Computed longitudinal speed of sound, density of states near the Fermi level and elastic constant C11 for crystals of three elements

The table lists longitudinal speed of sound, density of states near the Fermi level and elastic constant C11 for 10 crystals of three elements, all calculated with r2SCAN in the unnamed code.

\begin{tabular}{lrrrr}
\hline
crystal & structure & longitudinal speed of sound (km/s) & DOS within 0.2 eV of the Fermi level (states/eV per atom) & C11 (GPa) \\
\hline
TiNbCo6 & P-6m2 & 6.78 & 0.8 & 414 \\
TiAlIr & I4mm & 5.43 & 0.7 & 327 \\
TiAl2Ag & I-4m2 & 5.89 & 0.7 & 171 \\
V2SiC & P4/mmm & 8.07 & 0.7 & 343 \\
TiAlAg2 & P4mm & 4.93 & 0.6 & 183 \\
Zr3MoN4 & P-6m2 & 7.60 & 0.5 & 468 \\
ZrTaGe2 & R-3m & 5.00 & 0.5 & 225 \\
TiAl2Pt & Heusler & 5.51 & 0.4 & 222 \\
LiCo2Si & Heusler & 7.63 & 0.4 & 355 \\
MnPdSb & half-Heusler & 4.25 & 0.3 & 128 \\
\hline
\end{tabular}

As a rule, a higher longitudinal speed of sound goes with a higher elastic constant C11 in this table. Compare TiAl2Ag with ZrTaGe2: TiAl2Ag has the higher longitudinal speed of sound, 5.89 km/s against 5.00 km/s, and still its elastic constant C11 (171 GPa) is lower than that of ZrTaGe2 (225 GPa).